### Calculated distance to the site's neighbours and change in volume per atom of point defects in crystals that contain aluminium

We calculated distance to the site's neighbours and change in volume per atom for 17 point defects in crystals that contain aluminium with SevenNet-l3i5. SevenNet was used for all runs. The results are listed below.

| crystal | crystal structure | defect | mean distance to neighbours (Å) | change in volume (%) |
|---|---|---|---|---|
| NaAlSi | P4/nmm | 25% Mg | 3.269 | -3.74 |
| NaAlTeS | Pmm2 | Sb-doped, cell of 32 atoms | 2.663 | -0.75 |
| AlInO2 | P6_3/mmc | Cd-doped, cell of 32 atoms | 2.404 | -0.31 |
| Zn2Al3GaO8 | R-3m | Cu-doped, cell of 28 atoms | 1.985 | -0.21 |
| ZnAl2O4 | spinel | Ni-doped, cell of 56 atoms | 2.030 | 0.32 |
| AlGaIn2As4 | R3m | Ge-doped, cell of 32 atoms | 2.576 | 0.43 |
| Al4Te2SeS | Pm | 6.25% Sn, +0.5% biaxial strain in the (100) plane | 2.661 | 0.63 |
| Nb3AlCN3 | Pmm2 | B-doped, cell of 32 atoms | 2.173 | 0.72 |
| AlGa2InO6 | R3 | Cd-doped, cell of 40 atoms | 2.301 | 0.75 |
| Al2Ir | P4/mmm | Ag-doped, cell of 24 atoms | 2.658 | 0.80 |
| Al2PN | R3m | S-doped, −1.5% biaxial strain in the (0001) plane, cell of 28 atoms | 2.334 | 0.86 |
| LiAlS2 | P3m1 | Cd-doped, cell of 36 atoms | 2.626 | 0.91 |
| Al2Cu | I4/mcm | 12.5% V | 2.563 | 1.16 |
| TiNb4AlC2 | P-6m2 | Pb-doped, cell of 32 atoms | 3.040 | 1.30 |
| Al4SbP3 | R3m | Ge-doped, cell of 32 atoms | 2.482 | 1.41 |
| Mg3Al2O6 | R3m | 16.7% N | 2.043 | 2.54 |
| ScAlO3 | R3c | 12.5% Pb | 2.312 | 6.85 |

Of all crystals listed, NaAlSi with 25% Mg has the largest distance to the site's neighbours (3.269 Å) and Cu-doped Zn2Al3GaO8 the smallest (1.985 Å). The distance to the site's neighbours does not follow the change in volume per atom in any clear way in these data.